In this table you will find 19 films with (11-20) faces. I computed their surface energy and mean nearest-neighbour distance with PET-OMat-S, running UPET.

```
crystal,crystal structure,film,surface energy (J/m²),mean nearest-neighbour distance (Å)
MgCd2SeS2(11-20),P3m1,8.4 Å,0.4,2.49
FePd(11-20),R-3m,8.2 Å,1.7,2.56
In2BAs3(11-20),P3m1,6.1 Å,0.1,2.33
YTaC2(11-20),R-3m,9.7 Å,2.2,2.18
Al5Ni2(11-20),R-3m,5.7 Å,1.3,2.45
Sc2TaNbN4(11-20),P-6m2,6.2 Å,2.5,2.08
TaAl(11-20),WC type,7.3 Å,1.9,2.78
TaNbC2(11-20),P-6m2,4.5 Å,2.4,2.12
InAgO2(11-20),R-3m,8.2 Å,0.8,2.09
GaInAs2(11-20),R3m,10.6 Å,0.4,2.53
ZnCdHgSe3(11-20),P3m1,6.4 Å,0.2,2.54
ZrMoN2(11-20),P-6m2,5.9 Å,1.8,2.09
Ga4InP5(11-20),R3m,7.8 Å,0.7,2.38
FeMo2(11-20),CdI2 type,8.7 Å,2.5,2.59
Mn2TeS(11-20),R3m,4.2 Å,0.3,2.44
Y(11-20),hcp,3.6 Å,1.1,3.44
MgZnCuO3(11-20),P3m1,4.8 Å,0.9,1.89
NbS(11-20),WC type,8.2 Å,1.1,2.50
HfN(11-20),wurtzite,5.2 Å,1.2,2.05
```

In this set, the surface energy and the mean nearest-neighbour distance appear to vary independently of each other. Splitting the table into the 4 crystals that contain tantalum and the rest, I find mean values of surface energy of 2.2 J/m² and 1.0 J/m².